We calculated the effective electron mass and band gap of 10 crystals that contain selenium. The method was r2SCAN, and the program was GPAW. The crystal structures were relaxed beforehand with PBE. The calculations do not give the mean atomic mass. We obtain it from the formula.

| crystal | electron mass (mₑ) | mean atomic mass (u) | band gap (eV) |
|---|---|---|---|
| Ge4Se5S3 (C2) | 1.2 | 65.13 | 2.1 |
| CsKSe3 (Cmc2_1) | 0.6 | 81.78 | 1.0 |
| ZnPbSeS (P3m1) | 0.4 | 95.90 | 1.1 |
| In2SeS (Pmn2_1) | 0.4 | 85.17 | 1.5 |
| Rb4SeS (P4/mmm) | 0.3 | 75.48 | 2.2 |
| Mg4ZnSe5 (I4/m) | 0.3 | 55.75 | 1.5 |
| Rb2Se (antifluorite) | 0.3 | 83.30 | 2.2 |
| Mg3Se2S (P3m1) | 0.2 | 43.82 | 3.3 |
| ZnSe (P6_3mc) | 0.1 | 72.18 | 1.7 |
| Mn2Cd4Te3Se3 (Pm) | 0.1 | 98.27 | 0.6 |

No clear pattern connects the band gap with the effective electron mass in this table.